Listed below are 9 films that contain copper with their electron affinity and ionisation energy, as calculated with PBE+D3(BJ) in CP2K. Before these calculations, all structures had been relaxed using PBEsol.

\begin{tabular}{lrrrr}
\hline
crystal & crystal structure & film & electron affinity (eV) & ionisation energy (eV) \\
\hline
CuBiTeO(100) & P4/nmm & 8.0 Å & 3.6 & 3.7 \\
GaCuO2(11-20) & P6\_3/mmc & 7.4 Å & 4.1 & 4.6 \\
In2CuAuO4(010) & C2/m & 6.6 Å & 4.5 & 4.6 \\
Cu2SnS3(010) & Cc & 11.4 Å & 4.8 & 4.9 \\
CuAsS(010) & Pnma & 3.8 Å & 5.0 & 5.0 \\
CuSbS2(100) & Pnma & 9.0 Å & 4.7 & 5.1 \\
Mg5Zn3Cu2O10(11-20) & – & 8 Å, Cu at the surface & 3.8 & 5.1 \\
AlCuSe2(110) & I-42d & 7.9 Å & 4.0 & 5.3 \\
GaCu2BS4(100) & I-4 & 5.1 Å & 4.7 & 5.6 \\
\hline
\end{tabular}

In these data, the ionisation energy did not follow the electron affinity in any recognisable way. For the 4 crystals that contain oxygen, the mean ionisation energy came to 4.5 eV. The remaining crystals averaged 5.2 eV.